Calculations with HSE06 in the unnamed plane-wave code give the densities of states near the Fermi level of the 8 crystals that contain palladium listed here. Before these calculations, the structures were relaxed with a different method, r2SCAN. Unlike the other columns, the mean atomic mass is not calculated but taken from the formula of each crystal.

| crystal | structure | mean atomic mass (u) | DOS within 0.2 eV of the Fermi level (states/eV per atom) |
|---|---|---|---|
| InAu2Pd | I-4m2 | 153.8 | 0.31 |
| AuPd2Te6 | P-31m | 130.6 | 0.45 |
| GaAuPd2Sn | P3m1 | 119.6 | 0.32 |
| In2Pd | P4/mmm | 112.0 | 0.33 |
| Zr2PdSb3 | P-4m2 | 109.0 | 0.39 |
| BaPdAs | P-6m2 | 106.2 | 0.37 |
| AlPd7 | Fm-3m | 96.5 | 0.90 |
| Ti2Al2Cu2PdPt | P-4m2 | 72.3 | 0.27 |

The highest density of states near the Fermi level in the table belongs to AlPd7 (0.90 states/eV per atom), the lowest to Ti2Al2Cu2PdPt (0.27 states/eV per atom). The density of states near the Fermi level does not follow the mean atomic mass in any clear way for these crystals.